A table of density and mean nearest-neighbour distance for crystals that contain aluminium

Below are calculated values of the density and mean nearest-neighbour distance for 8 crystals that contain aluminium, obtained with PET-OMAD-S in UPET. The mean atomic mass is not a result of the calculations but follows directly from the formula.

| crystal | density (g/cm³) | mean nearest-neighbour distance (Å) | mean atomic mass (u) |
|---|---|---|---|
| Al3InAs4 (P2/m) | 5.30 | 2.62 | 61.93 |
| Ti2TaAl2W3 (C2) | 11.71 | 2.56 | 110.27 |
| AlInP2 (R-3m) | 4.68 | 2.58 | 50.94 |
| HfZnAl4N6 (Cm) | 5.33 | 1.91 | 36.32 |
| Al4Co3Rh (Im-3m) | 6.83 | 2.48 | 48.45 |
| Al3GaO6 (Pm) | 4.32 | 1.88 | 24.67 |
| AlP (WC type) | 2.91 | 2.55 | 28.98 |
| Hf4ZnAlGa5Ag (P-1) | 10.56 | 2.72 | 105.23 |

On the whole, crystals with a higher mean atomic mass also tend to have a larger mean nearest-neighbour distance, although the trend is not without exceptions. Ti2TaAl2W3 and Al3InAs4 go against this tendency: with a mean atomic mass of 110.27 u, Ti2TaAl2W3 exceeds Al3InAs4 (61.93 u) in this respect, yet its mean nearest-neighbour distance, 2.56 Å, is smaller than that of Al3InAs4, 2.62 Å. At one end of the range sits Hf4ZnAlGa5Ag, whose mean nearest-neighbour distance is 2.72 Å, and at the other end sits Al3GaO6, with 1.88 Å.